This table collects calculated outward shift of the neighbours and maximum shift of a host atom for 8 point defects in crystals that contain zinc. The method throughout is PBEsol, and the program is GPAW.

| crystal | crystal structure | defect | mean outward shift of neighbours (Å) | max. shift of a host atom (Å) |
|---|---|---|---|---|
| YZn3P3 | P6_3/mmc | Zn vacancy (4-fold site), cell of 41 atoms | 0.0 | 0.6 |
| CdZnS2 | P3m1 | Zn vacancy (site 1 of 3), cell of 35 atoms | 0.0 | 0.3 |
| ZnHgSeS | R3m | Hg vacancy, cell of 27 atoms | −0.2 | 0.3 |
| MgZn2O3 | R3 | O vacancy (site 1 of 4), cell of 23 atoms | −0.1 | 0.2 |
| ZnS | P6_3mc | Zn-on-S antisite (site 1 of 3), cell of 36 atoms | 0.1 | 0.2 |
| ZnSe | wurtzite | Zn vacancy, cell of 35 atoms | −0.1 | 0.2 |
| TiZn | CsCl type | Zn vacancy, cell of 31 atoms | −0.1 | 0.1 |
| NaZnP | P4/nmm | Zn-on-Na antisite, cell of 24 atoms | 0.0 | 0.0 |

The maximum shift of a host atom ranges from 0.0 Å for the Zn-on-Na antisite in NaZnP to 0.6 Å for the Zn vacancy in YZn3P3. No clear connection between the maximum shift of a host atom and the outward shift of the neighbours can be seen in these data.